# Films that contain oxygen, calculated minimum direct gap and ionisation energy

VASP 6.6.1 calculations with r2SCAN give the minimum direct gap and ionisation energy listed here for 9 films that contain oxygen.

| crystal | crystal structure | film | minimum direct gap (eV) | ionisation energy (eV) |
|---|---|---|---|---|
| MgTaNbO6(100) | P-42_1m | 9.5 Å | 3.277 | 8.302 |
| Na2HfZnO4(010) | C2/m | 7.8 Å | 2.210 | 4.234 |
| Li3Al2GaO6(010) | C2/m | 12.8 Å | 4.184 | 6.259 |
| LuYO3(11-20) | P3m1 | 7.3 Å | 3.246 | 4.558 |
| Li2MgZrO4(100) | I-4m2 | 8.4 Å | 4.346 | 5.532 |
| BiPO4(001) | Cmcm | 3.6 Å | 3.554 | 7.384 |
| BaZrO3(100) | I4/mcm | 9.0 Å | 4.170 | 6.112 |
| AlInO3(11-20) | R3m | 8.1 Å | 2.095 | 6.695 |
| SiGeO4(110) | I4_1md | 6.5 Å | 3.724 | 8.911 |

The ionisation energy is highest for SiGeO4(110), at 8.911 eV, and lowest for Na2HfZnO4(010), at 4.234 eV. The minimum direct gap does not follow the ionisation energy in any clear way here.